## Exercise on crystals that contain rhenium: formation energy and volume per atom

For this exercise we calculated the formation energy and volume per atom of 13 crystals that contain rhenium with LDA, using GPAW, and collected the results in the table. No calculation is behind the mean atomic mass. The formula of each crystal determines it.

```
crystal,structure,formation energy (eV/atom),volume per atom (Å³),mean atomic mass (u)
NbReS4,P-6m2,-0.8901,17.191,68
TaReB4,P-6m2,-0.4097,9.020,68
ReMoSe2C2,P2/m,0.6319,14.885,77
NbReTeS3,P3m1,-0.7479,18.340,84
ReSeS,P6_3mc,-0.3226,17.530,99
Re2TeSeS2,P3m1,-0.2089,18.831,107
Ru9Re,P-6m2,-0.0174,13.132,110
TaReWAsP2,Cm,-0.4051,14.735,115
Re3B,Cmcm,-0.2234,11.966,142
ReTe2,Pa-3,0.1757,22.039,147
TiTaRe2,Pmmm,-0.2689,14.970,150
GaRe3,Cmcm,0.0826,14.408,157
Os7Re,P-6m2,-0.0480,13.630,190
```

- The volume per atom does not follow the mean atomic mass in any recognisable way in this set.
- Averaged over the 3 crystals that contain tellurium, the volume per atom is 19.737 Å³. For the remaining crystals the average is 14.147 Å³.
- No crystal in the table exceeds ReTe2 in volume per atom (22.039 Å³), and none falls below TaReB4 (9.020 Å³).